# Calculated minimum direct gap, Debye temperature and volume per atom of crystals of space group C222_1

Below are the minimum direct gap, Debye temperature and volume per atom of 10 crystals of space group C222_1. The values are results of PBEsol calculations carried out with the unnamed plane-wave code.

```
crystal,minimum direct gap (eV),elastic Debye temperature (K),volume per atom (Å³)
NaLiAl2O4,4.056,590.44,11.582
AlGa2AsN2,0.897,498.95,14.244
SnSiO4,3.022,267.78,16.334
AlGa2AsP2,1.355,412.70,21.013
AlB2Sb3,0.313,377.09,21.247
NaLiAl2S4,3.420,295.00,21.677
NaLiAl2Se4,2.519,186.78,25.144
AlGa2Sb2As,0.363,285.90,26.571
AlGaInSb2P,0.173,273.84,27.424
AlGa2Sb3,0.449,263.78,28.751
```

With 590.44 K, NaLiAl2O4 has the highest Debye temperature in the table, while NaLiAl2Se4 has the lowest, 186.78 K. For most crystals in the table, a larger volume per atom corresponds to a lower Debye temperature. This does not hold for NaLiAl2S4 and SnSiO4: NaLiAl2S4 has the larger volume per atom of the two, 21.677 Å³ compared with 16.334 Å³, while its Debye temperature of 295.00 K is higher than the 267.78 K of SnSiO4. AlGaInSb2P and NaLiAl2Se4 form another exception. Although AlGaInSb2P has a larger volume per atom than NaLiAl2Se4 (27.424 Å³ and 25.144 Å³), the Debye temperature of AlGaInSb2P (273.84 K) is higher than that of NaLiAl2Se4 (186.78 K). The Debye temperature decreases steadily along NaLiAl2O4 590.44 K, NaLiAl2S4 295.00 K, NaLiAl2Se4 186.78 K, in which a single element is replaced by the heavier members of its group.